We calculated ionisation energy, minimum direct gap and electron affinity for 8 films with (10-10) faces. The method was TPSS and the program was VASP. The results are collected in the table below. Before these calculations, each structure had been relaxed with PBEsol.

```
crystal         crystal structure                    film  ionisation energy (eV)  minimum direct gap (eV)  electron affinity (eV)
Mg2ZnO3(10-10)              P-3m1                  10.4 Å                   3.870                      0.2                    3.69
SiGe3(10-10)               P6_3mc        13.7 Å, H-capped                   4.400                      0.7                    3.71
Ga2InN3(10-10)                  –  8 Å, In at the surface                   4.652                      0.3                    4.32
Pb3SeS2(10-10)              P-3m1                  11.0 Å                   4.793                      0.9                    3.94
BP(10-10)                wurtzite                  11.0 Å                   4.967                      1.5                    4.40
GaN(10-10)                      –  8 Å, Ga at the surface                   5.598                      1.7                    3.91
AlN(10-10)               wurtzite                  10.8 Å                   5.636                      2.9                    2.82
BaCl2(10-10)                P-62m                  20.8 Å                   6.902                      4.8                    2.07
```

For the minimum direct gap, the two ends of the range are BaCl2(10-10) and Mg2ZnO3(10-10). BaCl2(10-10) sits at the top with 4.8 eV, and Mg2ZnO3(10-10) sits at the bottom with 0.2 eV. For most crystals here, the ionisation energy and the minimum direct gap change in the same direction. A higher ionisation energy usually comes with a larger minimum direct gap. Not every pair fits. Compare Ga2InN3(10-10) (ionisation energy 4.652 eV, minimum direct gap 0.3 eV) with SiGe3(10-10) (ionisation energy 4.400 eV, minimum direct gap 0.7 eV). The ionisation energy is higher for Ga2InN3(10-10), and yet the minimum direct gap is smaller.